Logged here are 10 silicon vacancies with their defect formation energy, maximum shift of a host atom and outward shift of the neighbours, computed at the LDA level using CP2K 2026.2.

| crystal | crystal structure | defect | defect formation energy (eV) | max. shift of a host atom (Å) | mean outward shift of neighbours (Å) |
|---|---|---|---|---|---|
| Si5Ge3 | P3m1 | Si vacancy (site 5 of 5), cell of 31 atoms | 2.56 | 2.0 | -0.574 |
| Si2Ge3Sn | P3m1 | Si vacancy (site 2 of 4), cell of 47 atoms | 2.47 | 2.0 | -0.553 |
| Si7Sn | P-43m | Si vacancy (next to 3 Si and 1 Sn), cell of 31 atoms | 2.52 | 1.2 | -0.357 |
| Si14GeSn | Cm | Si vacancy (site 10 of 10), cell of 31 atoms | 2.07 | 1.0 | -0.330 |
| Si7Ge3 | C2 | Si vacancy (site 3 of 4), cell of 39 atoms | 3.40 | 0.4 | -0.286 |
| Si4Ge5Sn | R3m | Si vacancy (site 1 of 4), cell of 29 atoms | 2.70 | 0.4 | -0.257 |
| Si2Ge | P3m1 | Si vacancy (site 6 of 8), cell of 35 atoms | 3.35 | 0.4 | -0.233 |
| Si2GeSn | Pmm2 | Si vacancy (next to 2 Ge and 2 Si), +1.5% biaxial strain in the (001) plane, cell of 31 atoms | 2.94 | 0.4 | -0.222 |
| Si7Ge | R3m | Si vacancy (site 1 of 7), cell of 31 atoms | 2.59 | 0.3 | -0.145 |
| Si2GeC | P6_3mc | Si vacancy (3-fold site), cell of 31 atoms | -0.42 | 1.9 | 0.066 |

By and large, the maximum shift of a host atom falls as the defect formation energy rises. Crystals whose defect formation energy is higher tend to have a maximum shift of a host atom that is smaller. It does not hold for the Si vacancy in Si5Ge3 against the Si vacancy in Si14GeSn: defect formation energy 2.56 eV against 2.07 eV, but maximum shift of a host atom 2.0 Å against 1.0 Å, so the maximum shift of a host atom of the Si vacancy in Si5Ge3 is larger. With a defect formation energy of 2.56 eV, the Si vacancy in Si5Ge3 is very near the Si vacancy in Si7Sn at 2.52 eV. The maximum shift of a host atom is another matter: 2.0 Å against 1.2 Å. Defect energies are given for neutral defects, with atoms exchanged with the pure elements.